For 8 crystals that contain thorium, density and Fermi velocity were calculated with PBEsol, using VASP 6.6.1. The results are tabulated below.

| crystal | structure | density (g/cm³) | mean Fermi velocity (×10⁵ m/s) |
|---|---|---|---|
| ThGa | R-3m | 9.5 | 5.200 |
| ThSi | P6_3/mmc | 6.6 | 2.762 |
| ThNi2 | P6/mmm | 11.0 | 2.901 |
| ThGa | CsCl type | 10.3 | 4.416 |
| ThCo2 | P6/mmm | 11.3 | 1.443 |
| ThAs | CsCl type | 10.9 | 4.790 |
| ThSn | CsCl type | 10.4 | 3.636 |
| ThPb | P4/mmm | 12.6 | 4.431 |

Within these crystals, density says little about Fermi velocity.